Point defects in crystals that contain oxygen: maximum atomic spin moment and gap between filled and empty levels

Here we collect calculated maximum atomic spin moment and gap between filled and empty levels for 10 point defects in crystals that contain oxygen. The calculations used HSE06 and were run in VASP. The crystal structures had been relaxed with PBE before these calculations.

```
crystal	crystal structure	defect	max. spin moment of an atom (μB)	gap between filled and empty levels (eV)
Na3BrO	Pm-3m	Te-doped, cell of 40 atoms	0.250	0.37
SrSb2O6	P-31m	Sb interstitial, cell of 28 atoms	0.078	0.03
SrWO4	I4_1/a	W vacancy, cell of 23 atoms	0.485	2.48
SrCu2O2	I4_1/amd	12.5% F	0.167	0.86
PbTiO3	P4mm	16.7% N	0.534	0.00
SiO2	P3_121	Ga-doped, cell of 27 atoms	0.285	0.25
Zr3GeO8	I-42m	Zr vacancy (8-fold site), cell of 23 atoms	0.637	0.17
YAlO3	R-3c	25% Ba	0.265	0.00
CuScO2	R-3m	H interstitial, cell of 29 atoms	0.217	1.48
LuScB2O6	R-3	Ti-doped, cell of 40 atoms	0.913	3.09
```

We see no clear trend connecting the gap between filled and empty levels to the maximum atomic spin moment here. The maximum atomic spin moment is largest for Ti-doped LuScB2O6 (0.913 μB) and smallest for the Sb interstitial in SrSb2O6 (0.078 μB).